**Calculated formation energy and density of states near the Fermi level of crystals that contain magnesium**

Below are the formation energy and density of states near the Fermi level of 10 crystals that contain magnesium. The values are results of PBE calculations carried out with GPAW.

```
crystal,structure,formation energy (eV/atom),DOS within 0.2 eV of the Fermi level (states/eV per atom)
MgFeO2,R-3m,-1.75,0.435
Mg3PbS4,Pm-3m,-1.07,0.021
CaMgHf2P4,P4/mmm,-0.97,0.237
MgCdSn2Se4,Cmmm,-0.60,0.152
Li2MgGe2Sn,R3m,-0.23,0.162
MgCuSbBr,P4/mmm,-0.21,0.612
MgSc,CsCl type,-0.04,1.219
MgZn,R-3m,0.00,0.387
Mg2Ni,antifluorite,0.04,0.399
MgC6,P6/mmm,0.06,0.086
```

The density of states near the Fermi level is highest for MgSc (1.219 states/eV per atom) and lowest for Mg3PbS4 (0.021 states/eV per atom). A clear trend of the formation energy with the density of states near the Fermi level is not found for these crystals.